Data set: mean nearest-neighbour distance and surface energy of films with (11-20) faces that contain sulfur

For 15 films with (11-20) faces that contain sulfur, we report the mean nearest-neighbour distance and surface energy as obtained from calculations with MACE-MPA-0, run in MACE.

| crystal | crystal structure | film | mean nearest-neighbour distance (Å) | surface energy (J/m²) |
|---|---|---|---|---|
| HgPbS2(11-20) | R3m | 4.1 Å | 2.46 | 0.12 |
| MgZnCd2S4(11-20) | P3m1 | 6.0 Å | 2.41 | 0.38 |
| CaCu2S2(11-20) | P-3m1 | 7.7 Å | 2.41 | 0.53 |
| MnCoS2(11-20) | R-3m | 5.3 Å | 2.30 | 0.53 |
| Zn4CdS5(11-20) | R3m | 5.8 Å | 2.33 | 0.40 |
| MgZn3Se2S2(11-20) | P3m1 | 3.9 Å | 2.34 | 0.25 |
| Cd4HgS5(11-20) | R3m | 8.3 Å | 2.52 | 0.28 |
| Cd2SeS(11-20) | R3m | 6.4 Å | 2.55 | 0.31 |
| LiGaS2(11-20) | R3m | 7.2 Å | 2.35 | 0.02 |
| Mg3HgSe2S2(11-20) | P3m1 | 6.2 Å | 2.47 | 0.39 |
| NaBiS2(11-20) | R-3m | 16.1 Å | 2.72 | 0.42 |
| Mg2SeS(11-20) | R3m | 8.3 Å | 2.45 | 0.48 |
| CdS(11-20) | wurtzite | 8.3 Å | 2.52 | 0.28 |
| Cd2SnPb2S5(11-20) | R3m | 8.0 Å | 2.62 | 0.15 |
| Pb2SeS(11-20) | R-3m | 6.5 Å | 2.90 | 0.44 |

In this table, the mean nearest-neighbour distance and the surface energy show no clear relation to each other.